### Calculated defect formation energy and outward shift of the neighbours of point defects in crystals that contain sulfur

The defect formation energy and outward shift of the neighbours below were calculated for 13 point defects in crystals that contain sulfur with PBE+D3(BJ), using GPAW.

| crystal | crystal structure | defect | defect formation energy (eV) | mean outward shift of neighbours (Å) |
|---|---|---|---|---|
| NbSeS | P-6m2 | S-on-Se antisite, cell of 24 atoms | −0.5 | −0.04 |
| Ga2SeS | P-6m2 | S-on-Se antisite, cell of 32 atoms | −0.4 | −0.03 |
| Ga4Se3S | P3m1 | Se-on-S antisite, cell of 32 atoms | 0.3 | 0.04 |
| NbMoS4 | P-6m2 | Mo-on-Nb antisite, cell of 24 atoms | 0.4 | −0.03 |
| ZrSnSe2S2 | Pm | Se vacancy (next to 2 Sn and 1 Zr), cell of 23 atoms | 1.0 | 0.20 |
| SnSeS | P3m1 | Sn-on-Se antisite, cell of 27 atoms | 1.5 | 0.01 |
| Ga8Se7S | P1 | Ga vacancy (site 3 of 8), cell of 31 atoms | 2.3 | −0.26 |
| WMoSe3S | P3m1 | Se vacancy (site 1 of 3), cell of 23 atoms | 3.1 | −0.03 |
| TaMoSe2S2 | P3m1 | S-on-Ta antisite, cell of 24 atoms | 4.3 | 0.10 |
| WMoSeS3 | P3m1 | Se-on-Mo antisite, cell of 24 atoms | 5.9 | 0.09 |
| WMoS4 | P-6m2 | W vacancy, cell of 23 atoms | 6.4 | 0.00 |
| Mo2SeS3 | P3m1 | Mo vacancy (next to 6 S), cell of 23 atoms | 6.9 | 0.00 |
| ZrHf2S6 | P-3m1 | Zr vacancy, cell of 35 atoms | 9.3 | −0.04 |

- The highest defect formation energy belongs to the Zr vacancy in ZrHf2S6 (9.3 eV), the lowest to the S-on-Se antisite in NbSeS (−0.5 eV).
- Defect formation energy and outward shift of the neighbours are not clearly related in these data.
- Mean defect formation energy: 0.7 eV for the 3 crystals that contain gallium, 3.8 eV for the rest.

Each defect is neutral, and its energy refers to exchange of atoms with the pure elements.